Here are calculated electron affinity and maximum atomic spin moment for 6 films that contain manganese. The calculations were done with PBE in CP2K 2026.2.

| crystal | crystal structure | film | electron affinity (eV) | max. spin moment of an atom (μB) |
|---|---|---|---|---|
| RbMnBr3(10-10) | P6_3/mmc | 19.8 Å | 3.318 | 4.798 |
| MnZnSO(11-20) | P3m1 | 3.6 Å | 3.522 | 4.729 |
| MnCdTe2(100) | Pmn2_1 | 9.2 Å | 3.943 | 4.850 |
| MnCdPI(11-20) | P3m1 | 3.9 Å | 4.095 | 4.691 |
| NbMnO4(100) | I-4m2 | 7.9 Å | 5.798 | 3.927 |
| MnO2(001) | Pnma | 6.9 Å | 6.076 | 3.022 |

I see a general tendency for a larger maximum atomic spin moment to go with a smaller electron affinity. One exception is MnCdTe2(100): its maximum atomic spin moment is larger than that of RbMnBr3(10-10) (4.850 μB against 4.798 μB), yet its electron affinity is larger (3.943 eV against 3.318 eV).